The electron affinity and ionisation energy of films that contain zinc from calculation

Below are the electron affinity and ionisation energy of 6 films that contain zinc, all calculated with optB86b-vdW using VASP 6.6.1. For the structures, I used the result of a relaxation with PBE done before these runs.

```
crystal              crystal structure                    film  electron affinity (eV)  ionisation energy (eV)
ZnGeAs2(110)                     I-42d                   6.1 Å                    4.99                    5.14
ZnSiAsP(11-20)                       –  8 Å, As at the surface                    4.95                    5.10
Zn2Si2BiAsP2(11-20)                  –  8 Å, Bi at the surface                    4.21                    4.28
CaZn2Sb2(10-11)                  P-3m1                  13.8 Å                    3.80                    4.11
Li2ZnSi3(11-20)                   P3m1                   4.1 Å                    3.80                    3.90
Ba3Zn2As4(010)                    C2/m                   9.0 Å                    3.14                    3.24
```

At the top of the ionisation energy range is ZnGeAs2(110) with 5.14 eV, and at the bottom is Ba3Zn2As4(010) with 3.24 eV. Where the ionisation energy is higher, the electron affinity is mostly larger too.